Computed values of the distance to the site's neighbours and substitution energy are given for 14 gallium-doped crystals. We used PET-OMat-S+D3(BJ) within UPET.

| crystal | crystal structure | defect | mean distance to neighbours (Å) | substitution energy (eV) |
|---|---|---|---|---|
| PtSnSe2S2 | P3m1 | Ga-doped, cell of 24 atoms | 2.5562 | 0.052 |
| CoSi | P2_13 | Ga-doped, cell of 32 atoms | 2.5492 | 0.814 |
| InSe | P6_3/mmc | Ga-doped, cell of 32 atoms | 2.5471 | −0.026 |
| InCuSe2 | I-42d | Ga-doped, cell of 32 atoms | 2.4936 | 0.628 |
| BSb | zinc blende | Ga-doped, cell of 54 atoms | 2.4841 | 0.435 |
| Al2AsP | R3m | Ga-doped, cell of 28 atoms | 2.4109 | 0.339 |
| Mg3Zn3SeS5 | P3m1 | Ga-doped, cell of 48 atoms | 2.3464 | 0.862 |
| MgZnH4O4 | C2/m | Ga-doped, cell of 40 atoms | 2.0271 | 3.403 |
| AlN | P6_3/mmc | Ga-doped, cell of 32 atoms | 2.0189 | 2.370 |
| ZnGeO3 | R-3 | Ga-doped, cell of 40 atoms | 1.9479 | −0.037 |
| ScZnInO4 | R3m | Ga-doped, cell of 28 atoms | 1.9200 | −0.333 |
| Ge3N4 | P6_3/m | Ga-doped, cell of 28 atoms | 1.8972 | 0.628 |
| SiGeSnN4 | Cc | Ga-doped, cell of 28 atoms | 1.8859 | −0.758 |
| Si2N2O | Cmc2_1 | Ga-doped, cell of 30 atoms | 1.8738 | 3.140 |

Ga-doped MgZnH4O4 has the highest substitution energy in the table, at 3.403 eV. Ga-doped SiGeSnN4 has the lowest, at −0.758 eV. Knowing the substitution energy of a crystal here does not indicate its distance to the site's neighbours in any clear way. We separate the 3 crystals that contain germanium from the rest. Their mean substitution energy is −0.056 eV, against 1.062 eV for the others. Each defect is neutral. Its energy is computed for atoms exchanged with the pure elements.